The table below lists the maximum shift of a host atom, outward shift of the neighbours and defect formation energy of 17 silicon vacancies, all calculated with PBEsol in GPAW.

| crystal | crystal structure | defect | max. shift of a host atom (Å) | mean outward shift of neighbours (Å) | defect formation energy (eV) |
|---|---|---|---|---|---|
| VNiSi | half-Heusler | Si vacancy, cell of 23 atoms | 0.08 | 0.05 | 3.08 |
| Si3GeO8 | Cmmm | Si vacancy (site 1 of 2), cell of 23 atoms | 0.16 | 0.11 | 14.15 |
| Si | diamond | Si vacancy, cell of 31 atoms | 0.17 | −0.17 | 3.71 |
| ScNbSi2Te8 | Cm | Si vacancy (next to 1 Sc and 3 Te), cell of 35 atoms | 0.21 | −0.01 | 0.65 |
| Ge2SiN4 | P2_1/m | Si vacancy, cell of 27 atoms | 0.23 | 0.05 | 11.73 |
| Ta3NbSi4C8 | I-4m2 | Si vacancy, cell of 31 atoms | 0.25 | 0.23 | 2.32 |
| Si3Ge | Pm | Si vacancy (site 3 of 9), cell of 23 atoms | 0.31 | −0.13 | 2.71 |
| SiC | P3m1 | Si vacancy (site 3 of 5), cell of 39 atoms | 0.32 | 0.26 | 6.70 |
| Si5Ge6Sn | Pmm2 | Si vacancy (site 3 of 3), cell of 23 atoms | 0.35 | −0.21 | 2.49 |
| SiGe4 | Imma | Si vacancy, cell of 29 atoms | 0.41 | −0.31 | 2.85 |
| Si15C | Amm2 | Si vacancy (site 5 of 11), cell of 31 atoms | 0.48 | 0.14 | 2.66 |
| Si5Ge3 | Cmm2 | Si vacancy (site 3 of 3), cell of 31 atoms | 0.49 | −0.31 | 3.01 |
| SiGeSn2 | P-4m2 | Si vacancy, cell of 31 atoms | 0.51 | −0.50 | 0.87 |
| Si5Sn2C | Cmm2 | Si vacancy (site 1 of 3), cell of 31 atoms | 0.56 | −0.31 | 0.80 |
| Si2Ge5 | C2/m | Si vacancy (next to 3 Ge and 1 Si), cell of 27 atoms | 1.13 | −0.48 | 2.58 |
| Si3Ge2 | R3m | Si vacancy (site 3 of 6), cell of 29 atoms | 1.68 | −0.54 | 3.35 |
| Si3Ge2Sn | Imm2 | Si vacancy (site 3 of 3), cell of 29 atoms | 1.78 | −0.47 | 1.04 |

On the whole, the maximum shift of a host atom goes down as the outward shift of the neighbours goes up: where the outward shift of the neighbours is larger, the maximum shift of a host atom is mostly smaller. Compare the Si vacancy in Si15C with the Si vacancy in Si: the outward shift of the neighbours is 0.14 Å for the Si vacancy in Si15C and −0.17 Å for the Si vacancy in Si, so the Si vacancy in Si15C has the larger outward shift of the neighbours. Even so, its maximum shift of a host atom of 0.48 Å is larger than the 0.17 Å of the Si vacancy in Si. Of the crystals in the table, the Si vacancy in Si3Ge2Sn has the largest maximum shift of a host atom (1.78 Å) and the Si vacancy in VNiSi the smallest maximum shift of a host atom (0.08 Å).